The table lists the Poisson's ratio, shear modulus and longitudinal speed of sound of 8 crystals of four elements. We calculate all values with PET-OMat-S in UPET.

\begin{tabular}{lrrr}
\hline
crystal & Poisson's ratio & shear modulus (GPa) & longitudinal speed of sound (km/s) \\
\hline
Al2In2Sb3As (Fmm2) & 0.27 & 24.56 & 4.048 \\
Ga4Sb2AsP (Pm) & 0.25 & 32.03 & 4.372 \\
CoPt3Si2Ge2 (Pm) & 0.33 & 62.22 & 4.597 \\
Al2GaInS6 (R3) & 0.31 & 36.46 & 5.944 \\
Mg3Be2CdTe6 (Cm) & 0.32 & 16.39 & 3.720 \\
MnFeNi9Pd (Amm2) & 0.30 & 85.36 & 5.730 \\
Mn3Fe6SiGe2 (Immm) & 0.31 & 108.56 & 6.947 \\
Y3Al2InN6 (P31m) & 0.34 & 45.11 & 6.219 \\
\hline
\end{tabular}

Most crystals follow one pattern here: the higher the shear modulus, the higher the longitudinal speed of sound. Compared with Al2GaInS6, CoPt3Si2Ge2 goes against the trend. It has a higher shear modulus, 62.22 GPa instead of 36.46 GPa, and still its longitudinal speed of sound of 4.597 km/s is lower than the 5.944 km/s of Al2GaInS6. The same happens with MnFeNi9Pd and Y3Al2InN6. MnFeNi9Pd has the higher shear modulus, at 85.36 GPa compared with 45.11 GPa for Y3Al2InN6, but its longitudinal speed of sound is lower, at 5.730 km/s against 6.219 km/s. Of all the crystals here, Mn3Fe6SiGe2 shows the highest shear modulus, at 108.56 GPa, while Mg3Be2CdTe6 shows the lowest shear modulus, at 16.39 GPa.